Films that contain calcium: ionisation energy, minimum direct gap and surface energy

For 8 films that contain calcium, the ionisation energy, minimum direct gap and surface energy were calculated with PBEsol using VASP, and the results are given below.

```
crystal          crystal structure    film  ionisation energy (eV)  minimum direct gap (eV)  surface energy (J/m²)
CaZrS3(010)                   Pnma   7.4 Å                   5.482                    1.369                   0.70
Ca3CdO4(110)                P4/mmm   9.5 Å                   4.191                    2.195                   0.69
SrCaH4(010)                 Pmc2_1   6.9 Å                   3.987                    2.781                   0.70
CaAlInO4(11-20)                R3m   6.8 Å                   5.205                    2.126                   0.70
Ca2Sb(100)                  I4/mmm   4.7 Å                   2.788                    0.509                   0.56
CaZn2P2(10-11)               P-3m1  12.3 Å                   4.795                    1.008                   1.04
Rb2CaH4(001)                I4/mmm  21.9 Å                   4.019                    2.984                   0.14
CaPbS2(11-20)                 R-3m   8.1 Å                   4.465                    1.891                   0.63
```

Comparing minimum direct gap with surface energy for these crystals gave no clear tendency in either direction. The calculated minimum direct gap was largest for Rb2CaH4(001) (2.984 eV) and smallest for Ca2Sb(100) (0.509 eV).